For 16 crystals that contain barium, the table lists minimum direct gap and formation energy. These are calculated values, obtained with PBE in Quantum ESPRESSO. The mean atomic mass follows from the formula alone and needs no calculation of this kind.

```
crystal      structure  minimum direct gap (eV)  formation energy (eV/atom)  mean atomic mass (u)
BaCu2O2       I4_1/amd                    1.397                      -1.338                  59.3
Cs2BaPbI6       P4/mmm                    2.029                      -1.460                 137.2
BaCa7Zn4S12         Pm                    2.325                      -1.615                  44.3
Cs2BaPbBr6      P4/mmm                    2.410                      -1.741                 109.0
Cs2BaPbCl6      P4/mmm                    2.852                      -1.939                  82.3
Ba4PbO5         I4/mmm                    1.245                      -2.200                  83.7
BaCaYBiO6        F-43m                    2.116                      -2.293                  57.1
BaSrO2          P4/mmm                    2.332                      -2.568                  64.2
BaZr2SnO6        I-42m                    2.756                      -2.823                  53.4
Ba3Hf2SnO9      P4/mmm                    2.645                      -2.972                  68.8
BaCaTi2O6         Pmm2                    2.661                      -3.103                  36.9
BaNaGaF6          P312                    6.047                      -3.117                  38.2
BaSc2Si2O8       P-3c1                    4.629                      -3.130                  31.6
BaSrZrTiO6        Pmmm                    2.384                      -3.181                  46.0
Ba3Zr2HfO9      P4/mmm                    3.463                      -3.315                  61.1
BaSrHf2O6         Imm2                    4.003                      -3.363                  67.8
```

BaCu2O2 has the highest formation energy in the table, at -1.338 eV/atom, and BaSrHf2O6 the lowest, at -3.363 eV/atom. The table suggests that the formation energy tends to be lower in crystals whose minimum direct gap is larger, at least as a rule. Take Cs2BaPbCl6 and BaSrZrTiO6, which do not fit: the minimum direct gap of Cs2BaPbCl6 is larger (2.852 eV, against 2.384 eV for BaSrZrTiO6), whilst its formation energy is higher (-1.939 eV/atom, against -3.181 eV/atom). Replacing one element by the next one down its group raises the formation energy at each step: Cs2BaPbCl6 -1.939 eV/atom, Cs2BaPbBr6 -1.741 eV/atom, Cs2BaPbI6 -1.460 eV/atom.